Density, band gap, lattice parameter a and formation energy of crystals with the fluorite structure that contain oxygen

The values in the table were obtained from LDA calculations in GPAW and cover the density, band gap, lattice parameter a and formation energy of 8 crystals with the fluorite structure that contain oxygen. The volumes from LDA were probably slightly smaller than measured ones, which made the densities slightly too high.

```
crystal  density (g/cm³)  band gap (eV)  a (Å)  formation energy (eV/atom)
AuO2              11.427           0.00  5.106                       0.244
CO2                3.488           0.00  4.376                       1.967
ZrO2               6.521           3.37  5.007                      -3.853
RhO2               8.019           0.00  4.816                      -0.842
IrO2              13.084           0.00  4.846                      -0.781
CeO2               7.401           1.97  5.366                      -3.768
TiO2               4.974           1.06  4.742                      -3.177
HfO2              11.212           3.70  4.996                      -3.850
```

In this set, the formation energy was highest for CO2, with 1.967 eV/atom, and lowest for ZrO2, with -3.853 eV/atom. On the whole, the band gap was smaller where the formation energy was higher, although the tendency was not strict. Against this tendency, HfO2 had a higher formation energy than ZrO2 (-3.850 eV/atom against -3.853 eV/atom) but a band gap that was larger (3.70 eV against 3.37 eV).